The following table gives calculated values of maximum atomic spin moment and maximum gap near the Fermi level for 9 point defects in crystals that contain gallium. All values were obtained with mBJ in VASP. The geometries were not optimised in this step, having previously been relaxed with PBE.

| crystal | crystal structure | defect | max. spin moment of an atom (μB) | max. gap near the Fermi level (eV) |
|---|---|---|---|---|
| NaGaSi2O6 | C2/c | 25% Sb | 0.253 | 2.27 |
| GaN | wurtzite | C-doped, cell of 36 atoms | 0.298 | 2.36 |
| AlGa5N6 | P31m | 5.56% C | 0.314 | 2.53 |
| Al4GaAsP4 | Cm | Al vacancy (site 1 of 4), cell of 29 atoms | 0.332 | 1.30 |
| Na2LiGaAs2 | Cmce | Sn-doped, cell of 24 atoms | 0.426 | 0.85 |
| Al2GaN3 | Cm | Ga vacancy (site 2 of 2), cell of 35 atoms | 0.516 | 1.88 |
| ZnAlGaO4 | R3m | 25% N | 0.601 | 0.99 |
| Al3GaO6 | R3 | Ga vacancy, cell of 39 atoms | 0.717 | 3.92 |
| ScAlGa2O6 | R3 | Ga vacancy (site 1 of 2), cell of 39 atoms | 0.749 | 3.06 |

Within this set of crystals, the maximum gap near the Fermi level does not appear to depend on the maximum atomic spin moment in any systematic way. Of the crystals listed, the Ga vacancy in Al3GaO6 has the largest maximum gap near the Fermi level, at 3.92 eV, and Sn-doped Na2LiGaAs2 the smallest maximum gap near the Fermi level, at 0.85 eV.